# Crystals of space group R3c: minimum direct gaps

For 6 crystals of space group R3c, we collect here the minimum direct gaps as obtained from SCAN calculations carried out in GPAW 26.7.0. The structures used here had previously been relaxed with PBEsol. Unlike the other columns, the mean atomic mass is fixed by the formula and needs no calculation.

| crystal | minimum direct gap (eV) | mean atomic mass (u) |
|---|---|---|
| LiNbO3 | 4.049 | 30 |
| LiTaO3 | 4.227 | 47 |
| LiBiO3 | 1.199 | 53 |
| GaInO3 | 2.330 | 47 |
| SiPbS3 | 1.617 | 66 |
| ScGaO3 | 4.551 | 33 |

In most cases, a crystal with a higher mean atomic mass than another has a smaller minimum direct gap. Among the departures from this tendency is LiTaO3. Its mean atomic mass of 47 u exceeds the 30 u of LiNbO3, whereas its minimum direct gap (4.227 eV) is larger than the 4.049 eV found for LiNbO3. At one end of the range stands ScGaO3, with a minimum direct gap of 4.551 eV, and at the other LiBiO3, with 1.199 eV.